The table below lists the formation energy and density of 18 crystals that contain sulfur, calculated with optB88-vdW in CP2K.

| crystal | formation energy (eV/atom) | density (g/cm³) |
|---|---|---|
| Y4As2S3 (P-6m2) | -1.83 | 4.3 |
| TiMoSeS3 (P3m1) | -1.13 | 4.5 |
| CdSnS2 (P-6m2) | -0.44 | 3.8 |
| HfPtSe2S2 (Pm) | -1.01 | 7.5 |
| HfSnSe2S2 (Pm) | -0.97 | 5.7 |
| NbWS4 (Cm) | -1.19 | 6.0 |
| Hf2WMoSe3S5 (Pm) | -1.10 | 6.8 |
| HfPt2TeSeS4 (Cm) | -0.82 | 7.4 |
| MoTeS (P6_3mc) | -0.58 | 6.4 |
| Au3AsSeS2 (Cm) | -0.01 | 8.2 |
| Sb3AsSeS2 (Cm) | -0.07 | 4.7 |
| Cs2Pd3S4 (Fmmm) | -0.89 | 4.9 |
| MoSnS4 (P-6m2) | -0.53 | 4.6 |
| MoSeS (R3m) | -0.85 | 5.8 |
| La2WS6 (R-3) | -1.58 | 5.4 |
| Bi3SbTe3SeS2 (Cm) | -0.32 | 6.6 |
| Hf2CS (P6_3/mmc) | -1.58 | 11.2 |
| Hf2SeS3 (P3m1) | -1.77 | 6.3 |

Of the crystals in the table, Au3AsSeS2 has the highest formation energy at -0.01 eV/atom, and Y4As2S3 the lowest at -1.83 eV/atom. In this table, the density shows no clear dependence on the formation energy.